Calculated ionisation energy, electron affinity, minimum direct gap and surface energy of films with (100) faces

Listed here are 9 films with (100) faces with their ionisation energy, electron affinity, minimum direct gap and surface energy, all calculated at the PBEsol level using the unnamed code.

```
crystal          crystal structure    film  ionisation energy (eV)  electron affinity (eV)  minimum direct gap (eV)  surface energy (J/m²)
SrCl2(100)                    Pnnm  13.2 Å                    7.52                     2.5                      5.1                  0.261
Rb2SiI5Br(100)                I4mm   3.9 Å                    5.54                     4.5                      1.0                  0.104
Zn2GeSnAs4(100)                I-4  11.5 Å                    5.01                     4.6                      0.6                  0.829
Ga2In3As5(100)                Imm2   6.3 Å                    5.00                     4.6                      0.6                  0.621
Bi2SeO2(100)                I4/mmm   3.9 Å                    4.99                     3.5                      1.5                  0.437
Zn4TeSe2S(100)               I-42m  11.4 Å                    4.80                     4.2                      0.8                  0.858
KAgSb2S4(100)                   C2  13.6 Å                    4.73                     3.5                      1.3                  0.093
GaIn2Sb2As(100)               Imm2   8.8 Å                    4.62                     3.9                      0.8                  0.441
CsRbO2(100)                   Imm2   4.2 Å                    1.97                     0.9                      1.1                  0.317
```

In most cases a crystal with a higher surface energy has a smaller minimum direct gap. Compare Bi2SeO2(100) and Rb2SiI5Br(100): 0.437 J/m² against 0.104 J/m² for the surface energy, but 1.5 eV against 1.0 eV for the minimum direct gap, so the minimum direct gap of Bi2SeO2(100) is larger despite its higher surface energy. Zn4TeSe2S(100) has the highest surface energy in the table (0.858 J/m²), and KAgSb2S4(100) the lowest surface energy (0.093 J/m²). Splitting the table, the 3 crystals that contain arsenic give a mean surface energy of 0.630 J/m², the remainder 0.345 J/m².